For 13 crystals of four elements, the effective hole mass and effective electron mass listed here were calculated with optB88-vdW, using VASP. Prior to the calculations, PBE was used to relax the crystal structures. Mean atomic masses are taken from the formula rather than from the calculations.

\begin{tabular}{lrrr}
\hline
crystal & hole mass (mₑ) & mean atomic mass (u) & electron mass (mₑ) \\
\hline
Be2CdHgTe4 (P3m1) & 0.218 & 105.2 & 0.09 \\
MgZn2Cd2Te5 (R3m) & 0.205 & 101.8 & 0.07 \\
Be2CdHgSe4 (P3m1) & 0.246 & 80.9 & 0.09 \\
ZrSnPb2O6 (Pmm2) & 0.694 & 72.0 & 0.47 \\
BaSrHf2O6 (Cmmm) & 1.248 & 67.8 & 0.49 \\
Zn5CdSe3S3 (P3m1) & 0.301 & 64.4 & 0.11 \\
Sr2HfSnO6 (Fm-3m) & 1.226 & 56.8 & 0.35 \\
MgZn2Cd2S5 (R3m) & 0.486 & 54.0 & 0.16 \\
Li2ZnSnS4 (I-4) & 0.603 & 40.8 & 0.36 \\
GaCuSiO4 (Cc) & 3.465 & 32.2 & 1.40 \\
ScAl2GaN4 (Pm) & 2.977 & 28.1 & 0.28 \\
SrMg2SnH8 (P-3m1) & 0.707 & 21.9 & 0.38 \\
SrMg2CdH8 (P-3m1) & 1.605 & 21.4 & 0.38 \\
\hline
\end{tabular}

At the top of the range in effective hole mass stands GaCuSiO4 with 3.465 mₑ, while MgZn2Cd2Te5, with 0.205 mₑ, sits at the bottom. Crystals with a larger effective electron mass mostly have a larger effective hole mass as well. One exception is ZrSnPb2O6: its effective electron mass is larger than that of ScAl2GaN4 (0.47 mₑ against 0.28 mₑ), yet its effective hole mass, 0.694 mₑ, is smaller than that of ScAl2GaN4, 2.977 mₑ. On average, the effective hole mass is 0.510 mₑ for the 6 crystals that contain cadmium, against 1.560 mₑ for the rest.